Computed elastic constant C13 and Debye temperature, crystals of space group R3m

Below are calculated values of elastic constant C13 and Debye temperature for 11 crystals of space group R3m. All calculations used SevenNet-l3i5 in SevenNet.

| crystal | C13 (GPa) | elastic Debye temperature (K) |
|---|---|---|
| Hf2Nb2CrC5 | 172 | 583.11 |
| Y3GaInN5 | 108 | 455.12 |
| HfTiCO | 116 | 435.66 |
| Zr2Hf3NO4 | 257 | 317.54 |
| Ga2In3AsP4 | 33 | 315.60 |
| Cu2PtIr | 128 | 299.64 |
| Ga7Sb2As5 | 32 | 253.77 |
| Al3InSb3As | 33 | 211.54 |
| In4BiAsP2 | 28 | 200.50 |
| AlCdSbSe | 28 | 196.46 |
| GaCdBiTe | 24 | 142.38 |

As a rule, the elastic constant C13 is higher for the crystals whose Debye temperature is higher. One exception is Y3GaInN5 against Zr2Hf3NO4: Y3GaInN5 has the higher Debye temperature (455.12 K against 317.54 K), yet its elastic constant C13 is lower (108 GPa against 257 GPa). Mean elastic constant C13: 182 GPa for the 3 crystals that contain hafnium, 52 GPa for the rest.